Mean nearest-neighbour distance and band gap for a set of sheets that contain platinum

Table 1 lists the mean nearest-neighbour distance and band gap of 12 sheets that contain platinum, calculated at the r2SCAN level with VASP.

| crystal | mean nearest-neighbour distance (Å) | band gap (eV) |
|---|---|---|
| PdPtSe2S2 | 2.283 | 1.51 |
| ZrPt3SeS7 | 2.410 | 1.23 |
| HfPt2SnS8 | 2.429 | 1.28 |
| Zr2Pt2SeS7 | 2.437 | 1.21 |
| PtSe | 2.440 | 0.00 |
| Pt3TeSe3S2 | 2.458 | 1.13 |
| Pt3SnSe6S2 | 2.477 | 1.24 |
| Nb2Pt2Te4Se3S | 2.548 | 0.00 |
| HfPtTe2Se2 | 2.608 | 0.37 |
| PtMoTe3Se | 2.626 | 0.00 |
| Pt2SnTe6 | 2.719 | 0.53 |
| PtSnTe4 | 2.745 | 0.22 |

With few exceptions, the mean nearest-neighbour distance is smaller where the band gap is larger. One departure from this trend involves Pt2SnTe6 and PtSe: although the band gap of Pt2SnTe6 is larger (0.53 eV versus 0.00 eV), its mean nearest-neighbour distance, 2.719 Å, is larger than that of PtSe, 2.440 Å. Likewise, Pt3SnSe6S2 shows a larger band gap than Zr2Pt2SeS7 (1.24 eV and 1.21 eV, respectively) but a mean nearest-neighbour distance that is larger (2.477 Å against 2.437 Å). Of the crystals in the table, 7 contain sulfur. Their mean band gap is 1.09 eV, whereas that of the others is 0.22 eV.